We calculated surface energy and mean nearest-neighbour distance for 9 films with (11-20) faces. The method was PET-OMat-S+D3(BJ). The program was UPET 0.3.1. The results are listed below.

```
crystal,crystal structure,film,surface energy (J/m²),mean nearest-neighbour distance (Å)
In2SbAs(11-20),P3m1,6.7 Å,0.5,2.7012
HgZnTe2(11-20),R3m,8.9 Å,0.3,2.6637
Ba2SO(11-20),R-3m,4.1 Å,0.5,2.5955
AlInAsP(11-20),R3m,10.1 Å,0.8,2.4359
Al2Ga3P5(11-20),R3m,5.8 Å,1.1,2.3390
Al5As2P3(11-20),R3m,3.9 Å,0.9,2.3379
Zn2SeS(11-20),R3m,7.9 Å,0.6,2.3213
SrSb2O6(11-20),P-31m,5.4 Å,1.2,1.9903
MgSiN2(11-20),P3m1,6.2 Å,1.4,1.7659
```

The surface energy ranges from 0.3 J/m² for HgZnTe2(11-20) to 1.4 J/m² for MgSiN2(11-20). A larger mean nearest-neighbour distance tends to go with a lower surface energy. Al2Ga3P5(11-20) and Zn2SeS(11-20) run against this tendency. The mean nearest-neighbour distance of Al2Ga3P5(11-20) is larger, at 2.3390 Å against 2.3213 Å. Yet its surface energy is higher, at 1.1 J/m² against 0.6 J/m². Al2Ga3P5(11-20) and Zn2SeS(11-20) share almost the same mean nearest-neighbour distance: 2.3390 Å against 2.3213 Å. Their surface energy differs clearly: 1.1 J/m² against 0.6 J/m².